VASP calculations at the PBE level provide the maximum shift of a host atom and maximum gap near the Fermi level listed here for 11 point defects in crystals that contain silicon.

| crystal | crystal structure | defect | max. shift of a host atom (Å) | max. gap near the Fermi level (eV) |
|---|---|---|---|---|
| SiO2 | P4_2/mnm | O vacancy, cell of 23 atoms | 0.08 | 3.453 |
| Sc2TiSiO7 | Cm | O vacancy (site 4 of 5), cell of 32 atoms | 0.22 | 2.790 |
| SiC | wurtzite | C-on-Si antisite, cell of 36 atoms | 0.21 | 2.240 |
| Zr2SiGeO8 | Cmm2 | Zr vacancy (site 2 of 2), cell of 23 atoms | 0.16 | 2.190 |
| TaInSi2O8 | I-4m2 | O vacancy (2-fold site), cell of 35 atoms | 0.19 | 1.976 |
| SiGeSnN4 | P2_1/m | Ge-on-Sn antisite, cell of 28 atoms | 0.16 | 1.527 |
| ZnSiN2 | R3m | N interstitial, cell of 29 atoms | 0.76 | 1.243 |
| Si2P2O | Cmc2_1 | Cu interstitial, cell of 31 atoms | 0.23 | 1.139 |
| SiGe | Pmc2_1 | Ge-on-Si antisite (next to 3 Ge and 1 Si), cell of 24 atoms | 0.05 | 0.567 |
| Si2Ge | P3m1 | Si-on-Ge antisite (site 2 of 4), cell of 48 atoms | 0.05 | 0.542 |
| Si3Ge | R3m | Si vacancy (next to 4 Si), +1.5% biaxial strain in the (0001) plane, cell of 27 atoms | 2.24 | 0.455 |

With 3.453 eV, the O vacancy in SiO2 has the largest maximum gap near the Fermi level listed, while the Si vacancy in Si3Ge has the smallest at 0.455 eV. Maximum shift of a host atom shows no clear dependence on maximum gap near the Fermi level here. Averaged over the 5 crystals that contain oxygen, the maximum gap near the Fermi level is 2.310 eV. For the rest it is 1.096 eV.